### Table of crystals that contain bismuth with density and elastic constant C44

The numbers below are calculated, not measured: density and elastic constant C44 for 14 crystals that contain bismuth, obtained with MACE-MPA-0 in MACE 0.3.16.

| crystal | structure | density (g/cm³) | C44 (GPa) |
|---|---|---|---|
| NiBi4 | P4/nbm | 10.72 | 3.3 |
| CoAg2Bi | Heusler | 10.30 | 9.5 |
| Sc2BiIO4 | P4/mmm | 5.28 | 9.9 |
| CsBi2 | cubic Laves | 7.78 | 10.8 |
| RbFe2Bi2 | I4/mmm | 7.99 | 15.6 |
| BaAuBi | P6_3/mmc | 9.01 | 19.7 |
| NaNb2BiO6 | P4mm | 6.30 | 24.1 |
| Ba2NbBiO6 | P4/mmm | 6.82 | 30.9 |
| GdNiBi | half-Heusler | 10.10 | 39.4 |
| LuNiBi | half-Heusler | 11.20 | 45.8 |
| ScNiBi | half-Heusler | 8.46 | 49.8 |
| LiNbAgBiO6 | R3 | 6.63 | 51.8 |
| HfCoBi | half-Heusler | 12.44 | 57.7 |
| NaTi2BiO6 | P4/mmm | 5.92 | 78.1 |

There is no clear trend linking elastic constant C44 and density among the entries here. The 5 crystals that contain oxygen have a mean density of 6.19 g/cm³, and the rest have a mean of 9.78 g/cm³. If you sort by density, HfCoBi comes out on top with 12.44 g/cm³ and Sc2BiIO4 at the bottom with 5.28 g/cm³.